## Mean nearest-neighbour distance and surface energy for a set of films that contain oxygen

For 6 films that contain oxygen, mean nearest-neighbour distance and surface energy were calculated with SevenNet-l3i5+D3(BJ) using SevenNet 0.13.0. The results are given below.

```
crystal         crystal structure    film  mean nearest-neighbour distance (Å)  surface energy (J/m²)
Sc2O3(11-20)                  R3m   6.8 Å                               1.9888                   1.32
ZrTiO4(100)                 I-4m2   7.8 Å                               1.9207                   0.87
CdAs2O6(11-20)              P-31m   9.8 Å                               1.8556                   1.24
HfGeO4(001)                I4_1/a  10.6 Å                               1.8425                   1.25
KSrCO3F(11-20)              P-6m2   5.2 Å                               1.8360                   0.55
SiO2(0001)                 P3_221  16.4 Å                               1.6082                   2.40
```

The largest mean nearest-neighbour distance in the table belongs to Sc2O3(11-20) (1.9888 Å), the smallest to SiO2(0001) (1.6082 Å). Sorting the entries by mean nearest-neighbour distance does not produce any clear trend in surface energy.